Below are the minimum optical phonon frequency, mean nearest-neighbour distance and formation energy of 7 crystals that contain arsenic. Each value comes from a PET-MAD-S 1.6 calculation carried out in UPET 0.3.1.

```
crystal      structure  min. optical phonon at Γ (cm⁻¹)  mean nearest-neighbour distance (Å)  formation energy (eV/atom)
CdSiAs2           P3m1                            51.90                                2.407                     -0.0186
MgSiSbAs    I2_12_12_1                            70.97                                2.504                     -0.2360
AlIn2SbAs2        Imm2                            47.89                                2.602                     -0.3487
MgIn2As2          R-3m                            57.42                                2.724                     -0.4203
Al5SbAs3P3          Cm                            48.99                                2.418                     -0.4485
YGaAs2           P-4m2                            42.56                                2.581                     -0.6901
SrPd2SbAs         I4mm                           -46.36                                2.749                     -0.8168
```

On the whole, the formation energy is higher where the minimum optical phonon frequency is higher, although the rule is not strict. Not every pair fits, however. Compared with CdSiAs2, MgSiSbAs has the higher minimum optical phonon frequency, 70.97 cm⁻¹ against 51.90 cm⁻¹, and still its formation energy of -0.2360 eV/atom is lower than the -0.0186 eV/atom of CdSiAs2. The formation energy ranges from -0.8168 eV/atom for SrPd2SbAs up to -0.0186 eV/atom for CdSiAs2. When reading the phonon frequencies below, treat each negative number as an imaginary frequency. Its presence means that the structure is not stable in this form.